The change in volume per atom and distance to the site's neighbours shown in the table for 11 point defects in crystals that contain cobalt are not measured but computed, using MACE-MPA-0 as implemented in MACE.

```
crystal      crystal structure                                           defect  change in volume (%)  mean distance to neighbours (Å)
Fe3CoNi2                P4/mmm  16.7% Ru, +1% biaxial strain in the (001) plane                   1.6                           2.5730
TiAl2Co2                  I4mm                                           10% Ge                   0.0                           2.4488
Al2Co3Ir3                P-6m2                                         11.1% Ni                   0.0                           2.6522
Cd2Co3Cu3N2              P-4m2                                         16.7% Mn                   0.4                           1.9004
CoNiCu2                     Cm                       Al-doped, cell of 24 atoms                   0.6                           2.5473
Al10CoMo                   R-3                                          2.5% Zn                  -0.2                           2.7719
Co2Pd                CdI2 type                                           25% Zn                   3.8                           2.6647
NbCo2                 I4_1/amd  6.25% Mn, −1% biaxial strain in the (001) plane                   0.1                           2.3587
Fe5Co2                    Fmmm                                         12.5% Zn                   0.6                           2.5022
CoNiCu                    P3m1                                           25% Mn                   1.4                           2.5474
HfCo2              cubic Laves                       Ni-doped, cell of 24 atoms                   0.1                           2.4605
```

Co2Pd with 25% Zn stands out with a change in volume per atom of 3.8 %, the largest in the table, while the change in volume per atom of Al10CoMo with 2.5% Zn, at -0.2 %, is the smallest. No clear trend emerges when the distance to the site's neighbours is set against the change in volume per atom for the crystals listed here.